## Results for crystals that contain zinc: mean nearest-neighbour distance, bulk modulus, minimum optical phonon frequency and longitudinal speed of sound

Listed below are 15 crystals that contain zinc with their mean nearest-neighbour distance, bulk modulus, minimum optical phonon frequency and longitudinal speed of sound. All values were calculated with Stillinger-Weber in LAMMPS 22 Jul 2025.

| crystal | structure | mean nearest-neighbour distance (Å) | bulk modulus (GPa) | min. optical phonon at Γ (cm⁻¹) | longitudinal speed of sound (km/s) |
|---|---|---|---|---|---|
| Zn4TeSeS2 | Pmm2 | 2.43 | 87 | 64 | 5.12 |
| ZnCd5SeS5 | P31m | 2.47 | 64 | 94 | 4.87 |
| Zn4Te3S | Cm | 2.50 | 77 | 66 | 4.62 |
| ZnCdHgS3 | Imm2 | 2.44 | 72 | 67 | 4.38 |
| ZnSe | wurtzite | 2.45 | 63 | 77 | 4.33 |
| ZnCd2Hg2S5 | Cm | 2.46 | 66 | 60 | 4.18 |
| Zn6CdTe4Se3 | R3m | 2.55 | 64 | 25 | 4.17 |
| Zn3HgSe4 | P3m1 | 2.47 | 62 | 39 | 3.93 |
| Zn4CdTe4Se | R3m | 2.60 | 54 | 34 | 3.82 |
| ZnCd2HgSe4 | P3m1 | 2.55 | 56 | 40 | 3.81 |
| Zn2Cd3Hg3Se8 | Cmm2 | 2.54 | 56 | 52 | 3.70 |
| Zn5HgTe6 | Pm | 2.65 | 52 | 41 | 3.57 |
| ZnHgSe2 | Pna2_1 | 2.50 | 58 | 54 | 3.56 |
| Zn6HgTe7 | R3m | 2.65 | 50 | 21 | 3.52 |
| Zn2Cd3HgTe6 | Cm | 2.71 | 46 | 45 | 3.41 |

Of all crystals listed, Zn2Cd3HgTe6 has the largest mean nearest-neighbour distance, at 2.71 Å, and Zn4TeSeS2 the smallest, at 2.43 Å. The bulk modulus and the mean nearest-neighbour distance broadly run in opposite directions: the crystals with a higher bulk modulus mostly have a smaller mean nearest-neighbour distance. An exception is seen with Zn4Te3S and ZnSe: Zn4Te3S has the higher bulk modulus (77 GPa against 63 GPa), yet its mean nearest-neighbour distance (2.50 Å) is larger than that of ZnSe (2.45 Å).